Results for crystals that contain aluminium: volume per atom, effective hole mass and formation energy

Below are volume per atom, effective hole mass and formation energy for 10 crystals that contain aluminium. These are calculated values, obtained with r2SCAN in VASP 6.6.1. Not all of these crystals are known to be makeable. The calculations do not settle this, and some exist only on paper.

| crystal | volume per atom (Å³) | hole mass (mₑ) | formation energy (eV/atom) |
|---|---|---|---|
| Al3GaSb3As (Pm) | 27.6 | 0.212 | −0.2989 |
| Al3InSb2As2 (Cmm2) | 27.4 | 0.200 | −0.3687 |
| Al8Sb3As2P3 (Pm) | 24.2 | 0.268 | −0.4718 |
| AlGa2As2P (Imm2) | 21.9 | 0.206 | −0.5353 |
| AlB5O (C2/m) | 8.6 | 0.356 | −0.5712 |
| Al2GaAs2P (I-4m2) | 22.0 | 0.251 | −0.6038 |
| Al5AsP4 (Imm2) | 20.9 | 0.449 | −0.7215 |
| YSc4AlN6 (Cm) | 11.5 | 0.372 | −1.9205 |
| LaAl2Cu3O6 (C2/m) | 12.1 | 2.089 | −2.2571 |
| LaSc2AlO6 (P-3m1) | 13.1 | 1.278 | −3.3396 |

A larger volume per atom tends to go with a higher formation energy. This is a tendency, not a strict rule. The tendency does not hold for LaSc2AlO6 and AlB5O. Here LaSc2AlO6 has the larger volume per atom, 13.1 Å³ against 8.6 Å³, but a lower formation energy, −3.3396 eV/atom against −0.5712 eV/atom.